### Computed energy above the bulk and layer spacing of sheets that contain tellurium

We calculated the energy above the bulk and layer spacing of 6 sheets that contain tellurium. The method was MACE-MPA-0+D3(BJ), and the program was MACE 0.3.16. The results are in the table.

```
crystal      form  energy above the bulk (J/m²)  layer spacing (Å)
WTeSe    4 layers                          0.69              6.571
MoTeS    3 layers                          0.53              6.818
YSiTe3   3 layers                          0.41              7.274
CrSiTe3  2 layers                          0.42              6.815
GaTe     2 layers                          0.34              7.258
WTeS     4 layers                          0.71              6.653
```

- We saw a tendency in the table. Where the layer spacing was larger, the energy above the bulk was mostly lower.
- An exception appeared with MoTeS. Its layer spacing of 6.818 Å exceeded the 6.815 Å of CrSiTe3. Its energy above the bulk of 0.53 J/m² was nonetheless higher than that of CrSiTe3, which was 0.42 J/m².
- WTeS had the highest energy above the bulk in the table, 0.71 J/m². GaTe had the lowest, 0.34 J/m².